### Formation energy and minimum direct gap: values for crystals of space group P-1

For each of 10 crystals of space group P-1, the table records the formation energy and minimum direct gap as calculated with PBE in VASP.

| crystal | formation energy (eV/atom) | minimum direct gap (eV) |
|---|---|---|
| Al2SiO5 | -2.9314 | 5.50 |
| Li2BiPF12 | -2.4391 | 2.54 |
| LiZnP2HO7 | -1.9851 | 4.59 |
| NaZnP2HO7 | -1.9825 | 4.53 |
| TaBi3O7 | -1.7971 | 2.65 |
| Sc8AlInN10 | -1.5691 | 1.10 |
| Rb4SnO4 | -1.4761 | 2.23 |
| Bi3PO7 | -1.4027 | 2.26 |
| BiSbAs2O10 | -1.0743 | 1.09 |
| MnP4 | -0.3960 | 0.55 |

Crystals with a larger minimum direct gap tend to have a lower formation energy, although the relation is not strict. Compared with Li2BiPF12, NaZnP2HO7 has the larger minimum direct gap (4.53 eV against 2.54 eV) and yet the higher formation energy (-1.9825 eV/atom against -2.4391 eV/atom). A further exception is found in Bi3PO7 and Sc8AlInN10. Although the minimum direct gap of Bi3PO7 is larger, at 2.26 eV compared with 1.10 eV, its formation energy (-1.4027 eV/atom) is higher than that of Sc8AlInN10 (-1.5691 eV/atom).